The following data cover 11 magnesium vacancies. For each, the table gives the outward shift of the neighbours and maximum shift of a host atom, calculated with PET-OMat-S in UPET 0.3.1.

| crystal | crystal structure | defect | mean outward shift of neighbours (Å) | max. shift of a host atom (Å) |
|---|---|---|---|---|
| MgS | P6_3mc | Mg vacancy (site 1 of 2), cell of 31 atoms | 0.108 | 0.19 |
| MgCdHgSe3 | P3m1 | Mg vacancy, cell of 23 atoms | -0.044 | 0.18 |
| Mg7Te6Se | R-3m | Mg vacancy (site 4 of 4), cell of 41 atoms | 0.025 | 0.09 |
| Mg5Ge | R32 | Mg vacancy (next to 2 Ge and 10 Mg), cell of 23 atoms | -0.042 | 0.15 |
| Mg2PbS3O12 | P6_3/m | Mg vacancy, cell of 35 atoms | 0.474 | 0.90 |
| Mg2Si | antifluorite | Mg vacancy, cell of 23 atoms | 0.045 | 0.12 |
| MgSe | zinc blende | Mg vacancy, cell of 31 atoms | -0.022 | 0.03 |
| Mg2Zn3TeSe4 | R3m | Mg vacancy (next to 1 Se and 3 Te), cell of 39 atoms | -0.229 | 0.26 |
| Mg2TiO4 | Imma | Mg vacancy (4-fold site), cell of 27 atoms | 0.149 | 0.22 |
| Mg | hcp | Mg vacancy, cell of 35 atoms | -0.025 | 0.04 |
| Mg8SeS7 | P3m1 | Mg vacancy (site 4 of 8), cell of 47 atoms | 0.064 | 0.07 |

No clear connection between the outward shift of the neighbours and the maximum shift of a host atom can be seen in these data. The 3 crystals that contain sulfur have a mean maximum shift of a host atom of 0.39 Å. For the others the mean is 0.14 Å.